Shear modulus, elastic constant C11, bulk modulus and minimum optical phonon frequency of crystals that contain bismuth

Calculations with PBEsol in GPAW provide the shear modulus, elastic constant C11, bulk modulus and minimum optical phonon frequency of the 18 crystals that contain bismuth shown in the table below.

```
crystal                shear modulus (GPa)  C11 (GPa)  bulk modulus (GPa)  min. optical phonon at Γ (cm⁻¹)
TiCoBi (half-Heusler)                 62.0      251.7               140.0                           208.09
Bi2SeO2 (I4/mmm)                      35.0      164.8                87.8                            54.11
PtBi (NiAs type)                      33.1      157.4               124.3                            68.12
AgPd2Bi (Heusler)                     24.5      142.6               132.9                           106.38
NaBeBi (P6_3/mmc)                     22.0      109.6                31.8                            35.12
Sr3BiN (Pm-3m)                        39.8      103.9                48.0                            70.93
AlInBiP (P3m1)                        24.5       89.0                53.2                            36.43
Li6BiAs (P4/mmm)                      27.8       89.0                34.7                            38.46
CaMg2BiAs (P3m1)                      29.0       84.3                44.7                            81.26
AlGa2Bi3 (I-4m2)                      21.1       74.0                43.1                            33.82
Al2InBi3 (P3m1)                       19.1       69.0                41.0                            23.99
Mg3Bi2 (P-3m1)                        14.7       60.8                39.2                            52.58
In4GeBi2Te (I-42m)                    16.8       53.7                39.2                            27.42
RbBiTe2 (R-3m)                        15.1       49.9                27.7                            54.63
KCdBi (P4/nmm)                        10.7       44.8                21.9                            24.02
RbBiTe2 (P6_3/mmc)                    14.7       44.7                27.5                            22.67
Na3Bi (P6_3/mmc)                      11.1       38.3                18.4                            33.05
K4CdBi2 (R-3m)                         5.3       22.0                12.0                            17.48
```

In general, the minimum optical phonon frequency increases with the shear modulus, although the correspondence is not strict. One departure concerns Bi2SeO2 and AgPd2Bi. With a shear modulus of 35.0 GPa, Bi2SeO2 exceeds AgPd2Bi (24.5 GPa), while its minimum optical phonon frequency, at 54.11 cm⁻¹, is lower than that of AgPd2Bi, at 106.38 cm⁻¹. Of the crystals listed, TiCoBi has the highest minimum optical phonon frequency, at 208.09 cm⁻¹, and K4CdBi2 the lowest minimum optical phonon frequency, at 17.48 cm⁻¹.